Density of states near the Fermi level and maximum shift of a host atom across point defects in crystals that contain silicon

Below you'll find 8 point defects in crystals that contain silicon with their density of states near the Fermi level and maximum shift of a host atom. These are calculated values. The method was PBEsol, run in VASP.

```
crystal,crystal structure,defect,DOS within 0.4 eV of the Fermi level (states/eV per atom),max. shift of a host atom (Å)
Si5C,Imm2,"F interstitial, cell of 31 atoms",0.123,1.01
Si3C,R-3m,"Si vacancy (next to 1 C), cell of 31 atoms",0.212,0.49
Si7C,Cm,"C-on-Si antisite (site 3 of 7), cell of 32 atoms",0.151,0.34
Ti3TaSi4,Pmmm,"Si vacancy (site 2 of 2), cell of 31 atoms",0.650,0.12
CoNiSi4,Pmmn,"Si-on-Ni antisite, cell of 24 atoms",0.285,0.10
WMoSi3Ge,P4mm,"Ge-on-Mo antisite, cell of 24 atoms",0.302,0.09
HfTiSi4,F222,"Ti-on-Hf antisite, cell of 36 atoms",0.346,0.06
Co4SiGe,Pmc2_1,"Co-on-Si antisite, cell of 24 atoms",1.026,0.06
```

Crystals with a larger maximum shift of a host atom mostly have a lower density of states near the Fermi level. It is a tendency, not a strict rule. Compare the Si vacancy in Ti3TaSi4 with the Ge-on-Mo antisite in WMoSi3Ge. The Si vacancy in Ti3TaSi4 has the larger maximum shift of a host atom of the two, 0.12 Å against 0.09 Å. Its density of states near the Fermi level is still higher, 0.650 states/eV per atom against 0.302 states/eV per atom. Split the table by whether the crystals contain carbon. The 3 that do average 0.61 Å in maximum shift of a host atom, the others 0.09 Å.